We calculated the transverse speed of sound and bulk modulus of 9 crystals that contain aluminium with PET-OMAD-S. The calculations were run in UPET, and the results are collected in the table below.

\begin{tabular}{lrrr}
\hline
crystal & structure & transverse speed of sound (km/s) & bulk modulus (GPa) \\
\hline
ZrAlC2 & P4/mmm & 4.5 & 195.0 \\
HfAl3 & I4/mmm & 3.6 & 104.0 \\
AlNi & P4/mmm & 3.2 & 155.6 \\
AlInS3 & R-3 & 3.0 & 87.6 \\
AlGaSeS2 & Cm & 2.8 & 67.6 \\
AlIn5AsP5 & P1 & 2.6 & 64.8 \\
AlGaSbN & Pmm2 & 2.5 & 76.1 \\
CaLiAlAg & F-43m & 1.7 & 45.6 \\
AlInTl2Se4 & I-42m & 1.4 & 29.6 \\
\hline
\end{tabular}

As a rule, crystals with a higher transverse speed of sound also have a higher bulk modulus, though the tendency is not strict. One exception is HfAl3. Its transverse speed of sound is higher than that of AlNi (3.6 km/s against 3.2 km/s), yet its bulk modulus is lower (104.0 GPa against 155.6 GPa). The highest transverse speed of sound in the table belongs to ZrAlC2 (4.5 km/s). The lowest transverse speed of sound belongs to AlInTl2Se4 (1.4 km/s).